None of the numbers below were measured. The volume per atom, net spin moment per atom and formation energy of these 14 crystals of space group R3m were calculated with PBE in VASP 6.6.1. The mean atomic mass is simply worked out from the formula, not calculated like the other properties.

```
crystal       volume per atom (Å³)  mean atomic mass (u)  net moment per atom (μB)  formation energy (eV/atom)
ZrTi2Cr2N5                    9.77                  36.1                       0.4                       -1.19
TiV2Co9                      11.02                  56.7                       0.0                       -0.19
V2Co9W                       11.08                  68.0                       0.0                       -0.14
CoCu3N                       11.72                  52.7                       0.1                        0.46
Hf6Mn8Fe8Si7                 13.09                  74.3                       0.3                       -0.53
La2TiCo16                    13.27                  66.8                       1.1                       -0.09
La2TiCrCo15                  13.29                  66.4                       0.9                       -0.06
YZrCo6                       13.90                  66.7                       0.8                       -0.19
AgRuSO                       14.57                  64.2                       0.3                       -0.19
Mn5Al5Ag3                    15.18                  56.4                       0.5                        0.04
LiCrSeS                      17.27                  42.5                       0.8                       -0.91
Mn4SnP10                     18.27                  43.2                       0.9                        0.02
MnCdS2                       24.06                  57.9                       1.2                       -0.58
CrCdTe2                      33.25                 104.9                       1.0                       -0.13
```

Although the volume per atom of Hf6Mn8Fe8Si7 (13.09 Å³) is close to that of La2TiCrCo15 (13.29 Å³), the two differ clearly in net spin moment per atom: 0.3 μB for Hf6Mn8Fe8Si7, 0.9 μB for La2TiCrCo15. There is a clear tendency here for a larger volume per atom to come with a larger net spin moment per atom. Not every crystal fits. LiCrSeS has a volume per atom of 17.27 Å³ and La2TiCo16 one of 13.27 Å³, so the volume per atom of LiCrSeS is larger. Yet the net spin moment per atom of LiCrSeS is smaller: 0.8 μB against 1.1 μB.